A comparison of band gap, density and mean nearest-neighbour distance across crystals of two elements

For 12 crystals of two elements, we collect here the band gap, density and mean nearest-neighbour distance as obtained from PBE+D3(BJ) calculations carried out in the unnamed plane-wave code. Unlike the other columns, the mean atomic mass is fixed by the formula and needs no calculation.

| crystal | band gap (eV) | density (g/cm³) | mean nearest-neighbour distance (Å) | mean atomic mass (u) |
|---|---|---|---|---|
| Bi2O3 (Fdd2) | 1.5 | 9.40 | 2.223 | 93.2 |
| TaS2 (fluorite) | 0.0 | 7.64 | 2.587 | 81.7 |
| PbI2 (P6_3mc) | 2.2 | 6.08 | 3.240 | 153.7 |
| BiBr3 (P2_1/c) | 2.7 | 5.22 | 2.885 | 112.2 |
| PdS2 (Pbca) | 0.0 | 5.19 | 2.170 | 56.8 |
| NiO2 (R-3m) | 1.0 | 4.58 | 1.877 | 30.2 |
| CrBr2 (C2/m) | 0.2 | 4.49 | 2.527 | 70.6 |
| CrF2 (P2_1/c) | 0.8 | 3.76 | 1.978 | 30.0 |
| GeS2 (P4_2/nmc) | 1.1 | 3.45 | 2.251 | 45.6 |
| CO2 (I-42d) | 7.7 | 3.16 | 1.400 | 14.7 |
| YCl3 (C2/m) | 4.6 | 2.68 | 2.643 | 48.8 |
| SiS2 (P2_1/c) | 2.9 | 2.28 | 2.138 | 30.7 |

On the whole, the mean nearest-neighbour distance is larger where the mean atomic mass is higher, although the trend is not strict. An example of an exception is provided by Bi2O3 and YCl3. The mean atomic mass is higher for Bi2O3 (93.2 u) than for YCl3 (48.8 u), but the mean nearest-neighbour distance is smaller for Bi2O3, at 2.223 Å against 2.643 Å. At one end of the range stands PbI2, with a mean nearest-neighbour distance of 3.240 Å, and at the other CO2, with 1.400 Å.